### Comparing crystals of space group Pmm2 that contain tungsten by formation energy and maximum atomic spin moment

Using PBE in VASP, we calculated the formation energy and maximum atomic spin moment of 7 crystals of space group Pmm2 that contain tungsten, and the results are collected in the table below. The mean atomic mass in the table is not a calculated result, but follows directly from each formula.

```
crystal,formation energy (eV/atom),max. spin moment of an atom (μB),mean atomic mass (u)
Fe3WMo2Ge2,0.10,2.28,86.1
Co7W,0.06,1.65,74.5
CoIrW5Mo,0.06,0.87,158.3
Al4Co2WMo,-0.10,1.01,63.2
TaCo8NiW2,-0.12,0.39,89.9
VWO5,-2.20,0.57,45.0
TiVW2O10,-2.27,0.56,44.7
```

On the whole, crystals with a larger maximum atomic spin moment also have a higher formation energy, though the rule is not strict. The comparison of Al4Co2WMo with CoIrW5Mo goes against the trend. With 1.01 μB to 0.87 μB, Al4Co2WMo has the larger maximum atomic spin moment, but with -0.10 eV/atom to 0.06 eV/atom, its formation energy is the lower of the two. Of all the crystals here, Fe3WMo2Ge2 has the largest maximum atomic spin moment, at 2.28 μB, and TaCo8NiW2 the smallest maximum atomic spin moment, at 0.39 μB. Averaged over the 3 crystals that contain molybdenum, the maximum atomic spin moment is 1.39 μB. For the others, it is 0.79 μB.